## Results on change in volume per atom and distance to the site's neighbours for point defects in crystals that contain bismuth

For 18 point defects in crystals that contain bismuth, the change in volume per atom and distance to the site's neighbours have been calculated with PET-OMat-S, using UPET 0.3.1. The results are collected in the table below.

| crystal | crystal structure | defect | change in volume (%) | mean distance to neighbours (Å) |
|---|---|---|---|---|
| Li2NbBiO6 | R-3 | 16.7% P | 35.4 | 2.413 |
| Al2Ga2BiAs3 | Pm | 25% Cd | 1.9 | 2.668 |
| AlCdBiTe | R3m | Br-doped, cell of 28 atoms | 1.5 | 3.051 |
| NaSn2BiO6 | R3 | In-doped, cell of 30 atoms | 1.0 | 2.203 |
| BaPd2BiSb | Pmm2 | 12.5% Au | 0.9 | 2.863 |
| RbBi2 | cubic Laves | Cs-doped, cell of 24 atoms | 0.8 | 4.133 |
| NaYBi | I4/mmm | 10% Mg | 0.1 | 3.306 |
| NaBiTe2 | R-3m | Pb-doped, cell of 28 atoms | -0.1 | 3.262 |
| Sc2BiP | P6_3/mmc | Sb-doped, cell of 32 atoms | -0.5 | 3.022 |
| ScFeBi2O6 | R3 | Sn-doped, cell of 30 atoms | -0.5 | 2.148 |
| Hf4BiAsP2 | P-6m2 | Ta-doped, cell of 32 atoms | -0.6 | 2.472 |
| Ca3BiN | Pm-3m | 25% Sn | -0.6 | 3.442 |
| BiSb | P2_1/m | 12.5% Pb | -1.2 | 3.276 |
| KBi2 | I4_1/amd | Zr-doped, +3.6% biaxial strain in the (001) plane, cell of 24 atoms | -1.8 | 3.948 |
| InCo3BiS2 | R-3m | Ge-doped, cell of 28 atoms | -2.5 | 2.676 |
| LuBi | rock salt | 25% Hf | -4.1 | 3.079 |
| LuYBiAs | R3m | 25% S | -4.3 | 2.988 |
| MgBi2O6 | P4_2/mnm | 25% As | -6.8 | 1.892 |

At the upper end of the range, Cs-doped RbBi2 reaches a distance to the site's neighbours of 4.133 Å. At the lower end stands MgBi2O6 with 25% As, with 1.892 Å. A comparison of change in volume per atom and distance to the site's neighbours across the table reveals no clear trend. The 4 crystals that contain oxygen have a mean distance to the site's neighbours of 2.164 Å, compared with 3.156 Å for the others.